# Table of crystals that contain fluorine with their mean nearest-neighbour distance and band gap

Calculations with vdW-DF-cx, run in SIESTA, provide the mean nearest-neighbour distance and band gap of the 10 crystals that contain fluorine in the table below.

```
crystal          structure  mean nearest-neighbour distance (Å)  band gap (eV)
CsPbF3    cubic perovskite                                2.625            2.9
Cs2NaYF6             Fm-3m                                2.404            7.2
CaCd3F8              Pm-3m                                2.336            3.6
Cu2AsF               P-4m2                                2.210            0.0
K2SnF6               P-3m1                                2.198            4.8
K2PtF6               P-3m1                                2.161            2.5
KScH2F2                R3m                                2.143            3.4
CaZrF6               Fm-3m                                2.052            6.8
Na2NiF6              Fm-3m                                1.995            1.4
Ge2OF2                C2/m                                1.977            3.1
```

The band gap ranges from 0.0 eV for Cu2AsF to 7.2 eV for Cs2NaYF6. Across the table, the band gap and the mean nearest-neighbour distance vary without any evident connection.